# Crystals that contain germanium: volume per atom and density

For 10 crystals that contain germanium we calculated the volume per atom and density with PET-OMat-S, using UPET, and collected the results in the table below. Keep in mind that the mean atomic mass is fixed by the formula alone and is not a calculated result.

```
crystal        structure  mean atomic mass (u)  volume per atom (Å³)  density (g/cm³)
Ba3Al3SiGe2          R32                  74.0                28.513             4.31
TaSi5Ge6           P-4m2                  63.1                22.580             4.64
LiAgGeS3            P2_1                  47.3                21.834             3.60
Zr2SiGeS2          P-4m2                  57.9                17.509             5.49
Hf3CoPd2Ge3         Amm2                 113.9                16.498            11.46
V2GeSn              Pmmm                  73.3                16.354             7.44
GeSnO3              Amm2                  47.9                13.922             5.71
HfMn3Fe3SiGe5         P2                  69.4                13.742             8.39
ZrCo5RuGe6          Cmm2                  71.0                13.698             8.60
ZrCo6Si3Ge3        P-6m2                  57.5                12.691             7.52
```

Ba3Al3SiGe2 has the largest volume per atom in the table, at 28.513 Å³. The smallest volume per atom belongs to ZrCo6Si3Ge3, at 12.691 Å³. Across the table, a higher density tends to go with a smaller volume per atom.

Hf3CoPd2Ge3 and ZrCo6Si3Ge3 are an example where the tendency fails: the density of Hf3CoPd2Ge3 is higher (11.46 g/cm³ against 7.52 g/cm³), and still its volume per atom, 16.498 Å³, is larger than the 12.691 Å³ found for ZrCo6Si3Ge3. For Hf3CoPd2Ge3 the volume per atom is larger than for ZrCo6Si3Ge3, but the atoms are heavier on average (113.9 u against 57.5 u). That is why Hf3CoPd2Ge3 ends up the denser one. Of the crystals in the table, 3 contain cobalt. Their volume per atom averages 14.296 Å³, while the other crystals average 19.208 Å³.